The table below lists the density of states near the Fermi level, degree of spin polarisation near the Fermi level and maximum atomic spin moment of 9 crystals of space group P4/mmm that contain oxygen, all calculated with vdW-DF-cx in SIESTA. Before the calculations reported here, each structure was relaxed with PBE.

```
crystal	DOS within 0.2 eV of the Fermi level (states/eV per atom)	degree of spin polarisation (%)	max. spin moment of an atom (μB)
K2IrMoO6	0.4	9.88	0.29
La2VRuO6	0.5	58.78	1.14
La2VCrO6	0.4	41.47	2.48
La2FeCoO6	0.6	68.34	2.73
La2CrFeO6	0.4	7.40	2.74
La2VFeO6	0.4	9.05	2.77
La2VMnO6	0.4	23.93	3.00
La2MnFeO6	0.3	43.04	3.06
Ba2TaFeO6	0.2	56.95	3.54
```

At the top end of the maximum atomic spin moment values sits Ba2TaFeO6 with 3.54 μB. At the bottom end is K2IrMoO6 with 0.29 μB. Crystals with a higher density of states near the Fermi level mostly show a smaller maximum atomic spin moment, although not every pair need follow this. The trend does not hold for La2FeCoO6 and K2IrMoO6. Although the density of states near the Fermi level of La2FeCoO6 is higher (0.6 states/eV per atom versus 0.4 states/eV per atom), its maximum atomic spin moment (2.73 μB) is larger than that of K2IrMoO6 (0.29 μB).